# Surface energy and mean nearest-neighbour distance of films that contain zinc

For 16 films that contain zinc, the surface energy and mean nearest-neighbour distance were calculated with UPET 0.3.1 at the PET-OMat-S level and are given in the table.

```
crystal           crystal structure    film  surface energy (J/m²)  mean nearest-neighbour distance (Å)
La2ZnAu(110)                 P4/mmm  10.7 Å                  0.643                                 3.12
BaZn2(001)                     Imma   8.2 Å                  0.497                                 2.83
ZnSnSb2(110)                  I-42d   8.9 Å                  0.428                                 2.71
MgZnHgTe3(11-20)               P3m1   9.0 Å                  0.183                                 2.71
ScZn2(001)                 I4_1/amd   5.9 Å                  0.846                                 2.71
ZnTe(110)               zinc blende  17.1 Å                  0.232                                 2.65
GdZnSi(11-20)                 P-6m2   6.1 Å                  1.380                                 2.63
Mn2ZnAl(110)                 P4/mmm   5.7 Å                  1.665                                 2.60
ZnNiSn2(10-10)                P-3m1  14.7 Å                  0.733                                 2.56
ZnCdSe2(11-20)                 P3m1   6.2 Å                  0.232                                 2.49
Zn2TeSe(11-20)                 P3m1   6.3 Å                  0.206                                 2.48
MgZn3CdSe5(100)                Imm2   4.1 Å                  0.250                                 2.44
ZnCdSeS(11-20)                  R3m   8.0 Å                  0.195                                 2.44
MgZnO2(001)                I4_1/amd   6.4 Å                  0.693                                 2.13
ZnSiCS(11-20)                   R3m   6.6 Å                  0.756                                 1.96
ZnGeN2(100)                  Pna2_1   5.4 Å                  1.344                                 1.82
```

No clear relation between the mean nearest-neighbour distance and the surface energy can be seen in this table. Of the crystals in the table, 4 contain selenium. Their mean surface energy is 0.221 J/m², while that of the others is 0.783 J/m².